# Computed elastic constant C33, elastic constant C12 and volume per atom of crystals of two elements

Calculations with CHGNet 0.3.0, run in the chgnet package, gave the elastic constant C33, elastic constant C12 and volume per atom of 6 crystals of two elements, which are listed in the table.

```
crystal,structure,C33 (GPa),C12 (GPa),volume per atom (Å³)
NiF2,rutile,117,70.33,11.54
BP,wurtzite,199,120.84,11.69
RhRu2,CdI2 type,437,238.27,14.09
NiSn,CsCl type,74,74.23,16.44
GaSb,R-3m,64,36.76,30.16
Na3Sb,P6_3/mmc,22,21.89,30.37
```

Of the crystals in the table, RhRu2 had the highest elastic constant C12, at 238.27 GPa, and Na3Sb the lowest elastic constant C12, at 21.89 GPa. A higher elastic constant C12 tended to go with a higher elastic constant C33 in this set. NiSn did not follow this tendency. Its elastic constant C12 was higher than that of NiF2 (74.23 GPa against 70.33 GPa), yet its elastic constant C33 was lower, at 74 GPa against 117 GPa.